## Crystals of four elements, with transverse speed of sound, minimum optical phonon frequency, minimum direct gap and longitudinal speed of sound

Listed: transverse speed of sound, minimum optical phonon frequency, minimum direct gap and longitudinal speed of sound of 8 crystals of four elements, computed with rev-vdW-DF2 in VASP 6.6.1.

```json
[
  {"crystal": "AlBAsN", "structure": "Amm2", "transverse speed of sound (km/s)": 3.070, "min. optical phonon at Γ (cm⁻¹)": 194.8, "minimum direct gap (eV)": 2.21, "longitudinal speed of sound (km/s)": 6.4},
  {"crystal": "AlBAsN", "structure": "R3m", "transverse speed of sound (km/s)": 4.974, "min. optical phonon at Γ (cm⁻¹)": 154.4, "minimum direct gap (eV)": 0.63, "longitudinal speed of sound (km/s)": 8.3},
  {"crystal": "GaBAsN", "structure": "Amm2", "transverse speed of sound (km/s)": 2.792, "min. optical phonon at Γ (cm⁻¹)": 153.2, "minimum direct gap (eV)": 1.47, "longitudinal speed of sound (km/s)": 5.5},
  {"crystal": "InBAsN", "structure": "Amm2", "transverse speed of sound (km/s)": 2.114, "min. optical phonon at Γ (cm⁻¹)": 120.8, "minimum direct gap (eV)": 0.76, "longitudinal speed of sound (km/s)": 4.6},
  {"crystal": "Mg2CdSnO4", "structure": "Pm", "transverse speed of sound (km/s)": 2.637, "min. optical phonon at Γ (cm⁻¹)": 85.4, "minimum direct gap (eV)": 1.00, "longitudinal speed of sound (km/s)": 5.2},
  {"crystal": "GeSnTeS", "structure": "R3m", "transverse speed of sound (km/s)": 2.105, "min. optical phonon at Γ (cm⁻¹)": 65.0, "minimum direct gap (eV)": 0.36, "longitudinal speed of sound (km/s)": 3.6},
  {"crystal": "KNaAl2Te4", "structure": "I422", "transverse speed of sound (km/s)": 1.804, "min. optical phonon at Γ (cm⁻¹)": 49.3, "minimum direct gap (eV)": 1.45, "longitudinal speed of sound (km/s)": 3.1},
  {"crystal": "Ag2PbPI", "structure": "P3m1", "transverse speed of sound (km/s)": 1.463, "min. optical phonon at Γ (cm⁻¹)": 34.6, "minimum direct gap (eV)": 0.69, "longitudinal speed of sound (km/s)": 2.9}
]
```

A tendency is seen: as the longitudinal speed of sound rises, the minimum optical phonon frequency mostly rises with it. The trend is not followed by AlBAsN (R3m) and AlBAsN (Amm2). The longitudinal speed of sound of AlBAsN (R3m) is higher (8.3 km/s, against 6.4 km/s for AlBAsN (Amm2)), while the minimum optical phonon frequency of AlBAsN (R3m), at 154.4 cm⁻¹, is lower than the 194.8 cm⁻¹ of AlBAsN (Amm2). The 4 crystals that contain arsenic have a mean minimum optical phonon frequency of 155.8 cm⁻¹, the others a mean of 58.6 cm⁻¹.

Whether each of these crystals can be made is not shown by such calculations, and some are known only on paper.